For 11 crystals of four elements, we calculated the formation energy, density and mean nearest-neighbour distance with rev-vdW-DF2, using VASP, and the results are collected in the table below. No calculation is needed for the mean atomic mass, which follows from the formula of each crystal.

```json
[
  {"crystal": "GaB3As2N2", "structure": "R3m", "formation energy (eV/atom)": -0.13, "density (g/cm³)": 5.075, "mean nearest-neighbour distance (Å)": 1.76, "mean atomic mass (u)": 35.00},
  {"crystal": "AlGaSbP", "structure": "Pmm2", "formation energy (eV/atom)": -0.27, "density (g/cm³)": 4.170, "mean nearest-neighbour distance (Å)": 2.48, "mean atomic mass (u)": 62.36},
  {"crystal": "SnSb2TeSe3", "structure": "P1", "formation energy (eV/atom)": -0.30, "density (g/cm³)": 6.021, "mean nearest-neighbour distance (Å)": 2.91, "mean atomic mass (u)": 103.82},
  {"crystal": "Mo4Te6SeS", "structure": "Pm", "formation energy (eV/atom)": -0.39, "density (g/cm³)": 7.305, "mean nearest-neighbour distance (Å)": 2.61, "mean atomic mass (u)": 105.04},
  {"crystal": "V4Te6SeS", "structure": "P3m1", "formation energy (eV/atom)": -0.43, "density (g/cm³)": 6.351, "mean nearest-neighbour distance (Å)": 2.61, "mean atomic mass (u)": 90.03},
  {"crystal": "W2TeSe2S", "structure": "Pm", "formation energy (eV/atom)": -0.50, "density (g/cm³)": 8.991, "mean nearest-neighbour distance (Å)": 2.54, "mean atomic mass (u)": 114.21},
  {"crystal": "HfMoTe2S2", "structure": "P-6m2", "formation energy (eV/atom)": -0.68, "density (g/cm³)": 7.439, "mean nearest-neighbour distance (Å)": 2.69, "mean atomic mass (u)": 98.96},
  {"crystal": "TiMoSe2S2", "structure": "P-6m2", "formation energy (eV/atom)": -1.01, "density (g/cm³)": 5.167, "mean nearest-neighbour distance (Å)": 2.49, "mean atomic mass (u)": 60.98},
  {"crystal": "HfTiTeSe3", "structure": "P2_1/m", "formation energy (eV/atom)": -1.09, "density (g/cm³)": 6.715, "mean nearest-neighbour distance (Å)": 2.65, "mean atomic mass (u)": 98.48},
  {"crystal": "Hf2TiSe4S2", "structure": "P-3m1", "formation energy (eV/atom)": -1.35, "density (g/cm³)": 6.377, "mean nearest-neighbour distance (Å)": 2.59, "mean atomic mass (u)": 87.21},
  {"crystal": "Mg3Cu2Cl2O4", "structure": "I4/mmm", "formation energy (eV/atom)": -1.59, "density (g/cm³)": 4.019, "mean nearest-neighbour distance (Å)": 2.15, "mean atomic mass (u)": 30.45}
]
```

The mean nearest-neighbour distance ranges from 1.76 Å for GaB3As2N2 up to 2.91 Å for SnSb2TeSe3. There is a broad tendency for the mean atomic mass to be higher in crystals whose mean nearest-neighbour distance is larger. The trend does not hold for HfTiTeSe3 and W2TeSe2S. Although the mean nearest-neighbour distance of HfTiTeSe3, 2.65 Å, is larger than that of W2TeSe2S, 2.54 Å, its mean atomic mass is lower, at 98.48 u against 114.21 u.